### Crystals that contain phosphorus and their calculated formation energy and band gap

For 12 crystals that contain phosphorus, the formation energy and band gap were calculated with revTPSS using VASP, and the results are collected in the table below. The column for the mean atomic mass is derived from the formula of each crystal rather than from the calculations.

```
crystal,mean atomic mass (u),formation energy (eV/atom),band gap (eV)
In4SbAsP2 (Pm),89.7,-0.09,0.00
Ag3P (ReO3 type),88.6,0.41,1.19
Au2P (cubic Laves),141.6,0.64,0.00
In4BiSbP2 (Pmm2),106.5,0.01,0.00
Al3In2As3P2 (Imm2),59.7,-0.35,1.41
AlIn4P5 (I-4m2),64.1,-0.23,1.07
Al2InAsP2 (I-4m2),50.9,-0.39,1.51
In4SbAsP2 (Pmm2),89.7,-0.10,0.00
Al2SbP (P3m1),51.7,-0.25,0.46
K4CdP2 (R-3m),47.2,-0.35,0.98
GaInP2 (P3m1),61.6,-0.22,0.71
OsP2 (Pnnm),84.1,-0.50,0.83
```

In most cases, a higher formation energy is accompanied by a higher mean atomic mass. Al2SbP departs from this tendency: its formation energy is higher than that of OsP2 (-0.25 eV/atom against -0.50 eV/atom), yet its mean atomic mass is lower (51.7 u against 84.1 u).